### Calculated outward shift of the neighbours, maximum shift of a host atom and defect formation energy of point defects in crystals that contain titanium

The following table contains calculated outward shift of the neighbours, maximum shift of a host atom and defect formation energy for 8 point defects in crystals that contain titanium. The calculations used MACE-MPA-0 as implemented in MACE.

\begin{tabular}{lrrrrr}
\hline
crystal & crystal structure & defect & mean outward shift of neighbours (Å) & max. shift of a host atom (Å) & defect formation energy (eV) \\
\hline
SrTiO3 & P4mm & Sr vacancy, cell of 39 atoms & 0.091 & 0.12 & 7.71 \\
Ti4Si7Ge & C2 & Ge-on-Ti antisite (site 1 of 3), cell of 24 atoms & 0.102 & 0.17 & 3.65 \\
HfTi3CN3 & R3m & N vacancy (site 3 of 3), cell of 31 atoms & 0.079 & 0.08 & 2.78 \\
Ti & fcc & Ti vacancy, cell of 26 atoms & 0.007 & 0.01 & 2.12 \\
Ti2VCN2 & P3m1 & N vacancy (next to 3 Ti and 3 V), cell of 23 atoms & 0.050 & 0.09 & 2.05 \\
Ti3CN2 & P-3m1 & C-on-N antisite, cell of 24 atoms & -0.017 & 0.02 & 1.70 \\
ZrTiCN & R3m & C vacancy, cell of 27 atoms & 0.120 & 0.18 & 1.37 \\
Ti2BrN2Cl & – & Br-on-Cl antisite, sheet, cell of 24 atoms & 0.022 & 0.03 & 0.35 \\
\hline
\end{tabular}

- The C vacancy in ZrTiCN has the largest maximum shift of a host atom in the table, 0.18 Å. The smallest value, 0.01 Å, belongs to the Ti vacancy in Ti.
- Crystals with a larger outward shift of the neighbours generally have a larger maximum shift of a host atom as well.
- The N vacancy in HfTi3CN3 and the N vacancy in Ti2VCN2 are one exception. The N vacancy in HfTi3CN3 has the larger outward shift of the neighbours of the two, 0.079 Å compared with 0.050 Å, while its maximum shift of a host atom, 0.08 Å, is smaller than that of the N vacancy in Ti2VCN2, 0.09 Å.

Energies are for neutral defects. Atoms removed from or added to the crystal are taken from or returned to the pure elements.